## Table: volume per atom and density of crystals of four elements

For 12 crystals of four elements, the volume per atom and density were calculated with vdW-DF-cx using SIESTA, and the results are collected in the table below. The mean atomic mass is not a result of the calculations. It follows directly from the chemical formula.

<table>
<tr><th>crystal</th><th>structure</th><th>mean atomic mass (u)</th><th>volume per atom (Å³)</th><th>density (g/cm³)</th></tr>
<tr><td>MnNiP2S6</td><td>C2</td><td>37</td><td>18.927</td><td>3.2</td></tr>
<tr><td>AlGaInSb3</td><td>Imm2</td><td>96</td><td>31.574</td><td>5.1</td></tr>
<tr><td>GaInSbP</td><td>Pmm2</td><td>84</td><td>27.661</td><td>5.1</td></tr>
<tr><td>AlIn2BSb4</td><td>P-4m2</td><td>94</td><td>29.414</td><td>5.3</td></tr>
<tr><td>BaCaPdO3</td><td>C2/c</td><td>55</td><td>15.368</td><td>6.0</td></tr>
<tr><td>ScInGe2Te5</td><td>P3m1</td><td>105</td><td>29.052</td><td>6.0</td></tr>
<tr><td>Zn2Cd3Sn3O8</td><td>P4mm</td><td>60</td><td>15.299</td><td>6.5</td></tr>
<tr><td>ZrCo6Si2Ge4</td><td>P-6m2</td><td>61</td><td>12.680</td><td>8.0</td></tr>
<tr><td>ZrNbPb2O6</td><td>I4mm</td><td>69</td><td>13.842</td><td>8.3</td></tr>
<tr><td>HfTi2CN2</td><td>P3m1</td><td>52</td><td>10.416</td><td>8.3</td></tr>
<tr><td>KLuIrO4</td><td>I4mm</td><td>67</td><td>12.887</td><td>8.7</td></tr>
<tr><td>CoPt3Si2Ge2</td><td>Pm</td><td>106</td><td>14.983</td><td>11.7</td></tr>
</table>

- Crystals with a larger volume per atom tend to have a lower density, although the trend is not perfect.
- AlIn2BSb4 and MnNiP2S6 go against this tendency. The volume per atom is larger for AlIn2BSb4 (29.414 Å³) than for MnNiP2S6 (18.927 Å³), whereas the density of AlIn2BSb4, 5.3 g/cm³, is higher than that of MnNiP2S6, 3.2 g/cm³.
- Why is AlIn2BSb4 denser than MnNiP2S6 despite its larger volume per atom? Its atoms are heavier on average, 94 u compared with 37 u, and density is the mean atomic mass divided by the volume per atom.
- The mean density is 8.6 g/cm³ among the 3 crystals that contain germanium and 6.3 g/cm³ among the remainder.